# Computed values of band gap, elastic constant C12 and elastic constant C11 for crystals that contain hafnium

For 7 crystals that contain hafnium, the band gap, elastic constant C12 and elastic constant C11 were calculated with PBE, using the unnamed code, and are given below.

```
crystal,structure,band gap (eV),C12 (GPa),C11 (GPa)
Hf3Ru2,P6_3/m,0.00,136.11,184.38
HfPtBi,I4mm,0.00,64.89,155.91
HfMoN2,P-6m2,0.00,183.08,464.28
Hf2Si2PBr,P4mm,0.00,66.70,210.58
Hf3NbO8,P4/mmm,0.00,252.91,385.22
HfTaN2,P-6m2,0.00,171.57,563.53
BaHfS3,cubic perovskite,0.73,36.45,152.68
```

The highest elastic constant C12 in the table, 252.91 GPa, was found for Hf3NbO8. The lowest, 36.45 GPa, was found for BaHfS3. In most cases, a higher elastic constant C11 went with a higher elastic constant C12. The tendency did not hold for HfTaN2 and Hf3NbO8. HfTaN2 had an elastic constant C11 of 563.53 GPa and an elastic constant C12 of 171.57 GPa, while Hf3NbO8 had 385.22 GPa and 252.91 GPa, so the higher elastic constant C11 came with the lower elastic constant C12.